## Table of effective electron mass and minimum direct gap for crystals that contain gallium

Listed are 9 crystals that contain gallium. For each, effective electron mass and minimum direct gap were calculated with PBE+D3, using CP2K.

| crystal | structure | electron mass (mₑ) | minimum direct gap (eV) |
|---|---|---|---|
| Ga2AsP | P-4m2 | 0.06 | 0.847 |
| Al3Ga4As6P | I-4m2 | 0.07 | 0.920 |
| Ga3AsP2 | P3m1 | 0.07 | 0.962 |
| Ga4TeSe3 | P3m1 | 0.09 | 0.453 |
| AlGa2InS6 | R3 | 0.10 | 0.952 |
| Al3GaSb4 | I-42m | 0.14 | 0.927 |
| Ga3AlN4 | Pm | 0.20 | 2.241 |
| GaAgH4O4 | P2/m | 0.36 | 0.963 |
| Li2AlGaO4 | C2/m | 0.47 | 4.876 |

Effective electron mass ranges from 0.06 mₑ for Ga2AsP to 0.47 mₑ for Li2AlGaO4. Crystals with a larger minimum direct gap tend to have a larger effective electron mass. The tendency does not hold for Ga3AsP2 compared with Al3GaSb4. Although Ga3AsP2 has the larger minimum direct gap (0.962 eV, against 0.927 eV for Al3GaSb4), its effective electron mass of 0.07 mₑ is smaller than the 0.14 mₑ of Al3GaSb4. AlGa2InS6 and GaAgH4O4 have nearly the same minimum direct gap (0.952 eV and 0.963 eV) but clearly different effective electron mass (0.10 mₑ and 0.36 mₑ).